Mean nearest-neighbour distance and minimum optical phonon frequency of crystals of four elements from calculation

Using MACE with MACE-MPA-0, the mean nearest-neighbour distance and minimum optical phonon frequency were calculated for 13 crystals of four elements, and the table below presents them side by side.

| crystal | mean nearest-neighbour distance (Å) | min. optical phonon at Γ (cm⁻¹) |
|---|---|---|
| ZrHfGe2O8 (Amm2) | 1.946 | -79.1 |
| TiZnCu2Te4 (Aem2) | 2.603 | 33.7 |
| Mg2ZnHgO4 (P4/mmm) | 2.256 | -41.3 |
| HfNb2SiC2 (P3m1) | 2.309 | 91.6 |
| HfTiWO6 (Imm2) | 2.131 | -65.7 |
| Mn3Cu3SbP2 (P-6) | 2.426 | 75.4 |
| YScIn2N4 (R-3m) | 2.345 | 67.4 |
| InAs3Se2O4 (Amm2) | 2.239 | -132.5 |
| ZrHfTi2Si4 (Pmm2) | 2.630 | 67.7 |
| Ba3HfTi2O9 (Pmm2) | 2.134 | -220.2 |
| LaScIn2O6 (R32) | 2.116 | -232.2 |
| CaTiAl2O6 (P4/mmm) | 1.963 | -321.1 |
| Al4GaBiAs4 (R3m) | 2.494 | 34.4 |

HfNb2SiC2 stands out with a minimum optical phonon frequency of 91.6 cm⁻¹, the highest in the table, while the minimum optical phonon frequency of CaTiAl2O6, at -321.1 cm⁻¹, is the lowest. Crystals with a larger mean nearest-neighbour distance tend to have a higher minimum optical phonon frequency as well, although this is a tendency rather than a strict rule. TiZnCu2Te4 and HfNb2SiC2 run against this tendency. TiZnCu2Te4 has the larger mean nearest-neighbour distance (2.603 Å against 2.309 Å), while its minimum optical phonon frequency of 33.7 cm⁻¹ is lower than the 91.6 cm⁻¹ of HfNb2SiC2. InAs3Se2O4 and HfTiWO6 also do not follow the pattern, since InAs3Se2O4 has the larger mean nearest-neighbour distance of the two, 2.239 Å to 2.131 Å, while its minimum optical phonon frequency of -132.5 cm⁻¹ is lower than the -65.7 cm⁻¹ of HfTiWO6. If we separate out the 7 crystals that contain oxygen, their mean minimum optical phonon frequency is -156.0 cm⁻¹, while the others average 61.7 cm⁻¹. ZrHfGe2O8 and CaTiAl2O6 have nearly the same mean nearest-neighbour distance, 1.946 Å and 1.963 Å, yet their minimum optical phonon frequency differs clearly, at -79.1 cm⁻¹ and -321.1 cm⁻¹ respectively. In reading the phonon frequencies below, keep in mind that a negative value is the usual way of writing an imaginary one, which means that the structure cannot be stable in this form.